Tabulated are calculated effective electron mass, refractive index at 589 nm and minimum direct gap (PBEsol, VASP) for 10 crystals that contain fluorine.

| crystal | structure | electron mass (mₑ) | refractive index at 589 nm | minimum direct gap (eV) |
|---|---|---|---|---|
| CaF2 | fluorite | 0.55 | 1.5 | 7.466 |
| VTlF8 | Amm2 | 0.50 | 2.2 | 2.042 |
| NbTlF8 | Amm2 | 0.48 | 1.9 | 2.169 |
| NaCdF3 | cubic perovskite | 0.46 | 1.5 | 4.370 |
| TaTlF8 | Amm2 | 0.45 | 1.9 | 2.034 |
| KCdF3 | cubic perovskite | 0.45 | 1.6 | 4.648 |
| RbCdF3 | cubic perovskite | 0.42 | 1.6 | 4.567 |
| CsCdF3 | cubic perovskite | 0.40 | 1.7 | 4.336 |
| TlSbF8 | Amm2 | 0.37 | 1.9 | 1.648 |
| Sc2In2P3F3 | C2 | 0.21 | 3.5 | 0.446 |

The 4 crystals that contain cadmium have a mean refractive index at 589 nm of 1.6, against 2.1 for the rest. Refractive index at 589 nm and minimum direct gap tend to move in opposite directions across the table. The trend does not hold for VTlF8 and TlSbF8: with a higher refractive index at 589 nm (2.2 against 1.9), VTlF8 has a larger minimum direct gap (2.042 eV against 1.648 eV). A further exception is KCdF3: its refractive index at 589 nm is higher than that of NaCdF3 (1.6 vs. 1.5), yet its minimum direct gap is larger (4.648 eV vs. 4.370 eV).